All values in the table were calculated with rev-vdW-DF2 using VASP. They cover the volume per atom and density of states near the Fermi level of 14 crystals of space group Pm that contain selenium.

| crystal | volume per atom (Å³) | DOS within 0.2 eV of the Fermi level (states/eV per atom) |
|---|---|---|
| CuGeSeS | 19.32 | 0.429 |
| MnGeSeS | 19.83 | 0.240 |
| Pt2Te2SeS | 21.84 | 0.321 |
| HfTiSe2S2 | 21.93 | 0.127 |
| TiPtTeSe3 | 22.49 | 0.205 |
| PtReTe2Se2 | 23.04 | 0.538 |
| TaSnSeS3 | 23.05 | 0.385 |
| TiSnSe3S | 23.51 | 0.291 |
| TaSnSe2S2 | 23.94 | 0.389 |
| Zn3SnTe2Se2 | 24.07 | 0.275 |
| CdSnSeS | 24.22 | 0.087 |
| ZrTeSe2 | 25.44 | 0.221 |
| ReSnTe2Se2 | 25.54 | 0.460 |
| Hf2TeSe2S | 25.74 | 0.118 |

In the table, CuGeSeS has the smallest volume per atom, 19.32 Å³, and Hf2TeSe2S the largest, 25.74 Å³. Sorting by density of states near the Fermi level leaves the volume per atom without a recognizable pattern. Averaged over the 7 crystals that contain tellurium, the volume per atom is 24.02 Å³, against 22.26 Å³ for the rest.